**Crystals of space group P3m1: longitudinal speed of sound, elastic constant C33 and density**

This page gathers longitudinal speed of sound, elastic constant C33 and density for 14 crystals of space group P3m1. None of these numbers are measured. They come from PBE calculations run in VASP 6.6.1.

| crystal | longitudinal speed of sound (km/s) | C33 (GPa) | density (g/cm³) |
|---|---|---|---|
| Hg4TeSe2S | 2.797 | 70.3 | 7.42 |
| ZnCdHgTe3 | 3.004 | 67.5 | 6.17 |
| GeSn2Te2Se | 3.134 | 37.2 | 5.97 |
| ZnHgTeSe | 3.167 | 83.0 | 6.53 |
| BeCd2TeSe2 | 3.734 | 95.6 | 5.25 |
| Al3GaIn2Sb6 | 3.968 | 91.3 | 4.77 |
| GaInSbP | 4.096 | 111.5 | 4.97 |
| Zn2BeHgS4 | 4.664 | 149.9 | 4.81 |
| MnZnSO | 5.369 | 131.8 | 4.17 |
| AlNiCu2 | 5.391 | 262.7 | 7.11 |
| GaInN2 | 6.034 | 284.2 | 6.34 |
| ScAl2InN4 | 7.578 | 267.8 | 4.33 |
| Al3P2N | 8.004 | 226.2 | 2.53 |
| MgSiN2 | 9.282 | 313.4 | 3.01 |

Crystals with a higher elastic constant C33 tend to have a higher longitudinal speed of sound as well, though not in every case. An example that breaks the pattern: Hg4TeSe2S (elastic constant C33 70.3 GPa, longitudinal speed of sound 2.797 km/s) and GeSn2Te2Se (elastic constant C33 37.2 GPa, longitudinal speed of sound 3.134 km/s). Although the elastic constant C33 of Hg4TeSe2S is higher, its longitudinal speed of sound is lower. PBE usually gives volumes slightly larger than measured ones, and so densities slightly too low. These results say nothing about whether each crystal can be made. A few of them exist only on paper.